# Tabulated change in volume per atom and distance to the site's neighbours for aluminium-doped crystals

Each of the 17 aluminium-doped crystals in the table has been treated with GFN1-xTB in tblite, and the change in volume per atom and distance to the site's neighbours given there are the results of these calculations.

```
crystal,crystal structure,defect,change in volume (%),mean distance to neighbours (Å)
Pd,fcc,"Al-doped, cell of 27 atoms",-0.721,2.7980
Si5Ge7Sn2,R3m,"Al-doped, cell of 42 atoms",0.232,2.5000
SiGe7,R3m,"Al-doped, cell of 32 atoms",0.703,2.5030
Ge2Sn,P-3m1,"Al-doped, cell of 24 atoms",-7.994,2.4964
Si5Ge3,R3m,"Al-doped, cell of 32 atoms",1.156,2.4755
GaB4P2N3,R3m,"Al-doped, cell of 40 atoms",-0.398,1.8811
Si7Sn,Pmm2,"Al-doped, cell of 32 atoms",-0.181,2.4975
Ga4As3P,P3m1,"Al-doped, cell of 32 atoms",-0.563,2.4158
Si5Ge6Sn,Pmm2,"Al-doped, cell of 24 atoms",0.845,2.5016
Rh,fcc,"Al-doped, cell of 27 atoms",-0.846,2.6750
SiGe,P3m1,"Al-doped, cell of 24 atoms",0.889,2.5079
SiGe4Sn3,P-43m,"Al-doped, cell of 32 atoms",-1.177,2.4651
Ti,hcp,"Al-doped, cell of 36 atoms",-1.384,2.9346
Ru,hcp,"Al-doped, cell of 36 atoms",0.375,2.7881
SiSn,R3m,"Al-doped, cell of 30 atoms",-2.134,2.4970
Si2Ge3Sn,C222,"Al-doped, cell of 24 atoms",0.594,2.4822
Si3Sn,R3,"Al-doped, cell of 24 atoms",-0.886,2.5666
```

Of the crystals listed, Al-doped Ti has the largest distance to the site's neighbours, at 2.9346 Å, and Al-doped GaB4P2N3 the smallest, at 1.8811 Å. Ordering the crystals by change in volume per atom does not bring any clear order into their values of distance to the site's neighbours.